Computed distance to the site's neighbours and substitution energy of manganese-doped crystals that contain silicon

The table below lists the distance to the site's neighbours and substitution energy of 10 manganese-doped crystals that contain silicon, calculated with r2SCAN in the unnamed plane-wave code.

```
crystal     crystal structure                      defect  mean distance to neighbours (Å)  substitution energy (eV)
HfTiSi2Ge2               F222  Mn-doped, cell of 36 atoms                             2.80                     1.811
Pt2Si                  I4/mmm  Mn-doped, cell of 24 atoms                             2.64                     1.262
Ti2NbSi2               P4/mbm  Mn-doped, cell of 30 atoms                             2.58                     1.661
CuRh2Si               Heusler  Mn-doped, cell of 32 atoms                             2.54                    -0.757
SiGe4                   I-4m2  Mn-doped, cell of 30 atoms                             2.47                     1.385
RuSi                CsCl type  Mn-doped, cell of 32 atoms                             2.45                     0.768
NiSi2                fluorite  Mn-doped, cell of 24 atoms                             2.41                    -0.465
FeSi                CsCl type  Mn-doped, cell of 32 atoms                             2.35                    -0.257
HfNi2Si2               I4/mmm  Mn-doped, cell of 25 atoms                             2.25                     1.075
SiC               zinc blende  Mn-doped, cell of 32 atoms                             1.96                     2.919
```

If you sort the crystals by substitution energy, the distance to the site's neighbours column shows no clear pattern. The highest substitution energy in the table belongs to Mn-doped SiC and the lowest substitution energy to Mn-doped CuRh2Si.

The defect energies are for neutral defects, with atoms exchanged with the pure elements.